Transverse speed of sound and Poisson's ratio calculated for crystals of space group P4/mmm

We calculated the transverse speed of sound and Poisson's ratio of 10 crystals of space group P4/mmm with PET-OMat-S in UPET 0.3.1. The table gives the values.

```
crystal     transverse speed of sound (km/s)  Poisson's ratio
Ni2PdRuSi8                             2.397           0.4038
HfAl                                   2.404           0.2852
TiNiSi2                                3.126           0.3405
Mg2Mn2N                                3.424           0.2062
TiNbAl6                                4.688           0.1907
NbMoGe4                                3.570           0.1963
TaNbGa6                                2.947           0.2434
LuGa2Pt                                1.736           0.3430
LaCoNiGe2                              2.333           0.3211
Ba2SeS                                 2.224           0.2502
```

In this set, the Poisson's ratio was highest for Ni2PdRuSi8, with 0.4038, and lowest for TiNbAl6, with 0.1907. On the whole, the transverse speed of sound was lower where the Poisson's ratio was higher, although the tendency was not strict.

Comparing TiNiSi2 with Ba2SeS went against the tendency: the Poisson's ratio of TiNiSi2 was higher (0.3405 against 0.2502), yet its transverse speed of sound was higher (3.126 km/s against 2.224 km/s). We compared the 3 crystals that contain nickel with the rest: their mean Poisson's ratio was 0.3551, compared with 0.2450 for the others.